Gap between filled and empty levels and defect formation energy of point defects in crystals that contain tin

Table below has 11 point defects in crystals that contain tin. Columns: gap between filled and empty levels and defect formation energy. All values calculated with PBE+D3(BJ) in VASP 6.6.1.

| crystal | crystal structure | defect | gap between filled and empty levels (eV) | defect formation energy (eV) |
|---|---|---|---|---|
| MgSn2O3 | P2_1/m | Mg-on-Sn antisite (site 1 of 2), cell of 24 atoms | 1.488 | -1.93 |
| TiSnSeS3 | P3m1 | S interstitial, cell of 25 atoms | 0.000 | 1.45 |
| ZrSnS4 | P-3m1 | S-on-Sn antisite, cell of 24 atoms | 0.802 | 2.84 |
| Sn4SeS7 | Cm | Sn vacancy (site 1 of 4), cell of 23 atoms | 0.667 | 3.42 |
| Zr2Hf2SnS10 | P-3m1 | Sn-on-Zr antisite, cell of 45 atoms | 0.332 | 4.00 |
| ZnSn3O4 | P-1 | Sn vacancy (site 2 of 3), cell of 31 atoms | 0.000 | 2.47 |
| SnBi2Sb2Te7 | P-3m1 | Bi vacancy, cell of 35 atoms | 0.000 | 2.02 |
| HfSnS4 | P-3m1 | Sn-on-S antisite (next to 3 Sn), cell of 24 atoms | 0.000 | 2.00 |
| PtSnS4 | P2/m | Pt-on-Sn antisite, cell of 24 atoms | 0.763 | 0.30 |
| Sn2Se3S | P3m1 | S-on-Sn antisite (next to 6 Se), cell of 24 atoms | 0.600 | 2.10 |
| Ge2Sn | P-6m2 | Ge interstitial, cell of 37 atoms | 0.000 | 1.68 |

Largest value of defect formation energy is for the Sn-on-Zr antisite in Zr2Hf2SnS10 (4.00 eV). Smallest is for the Mg-on-Sn antisite in MgSn2O3 (-1.93 eV). In this table, gap between filled and empty levels does not track defect formation energy in any visible way. The defects are neutral. Their energies are for atoms exchanged with the pure elements.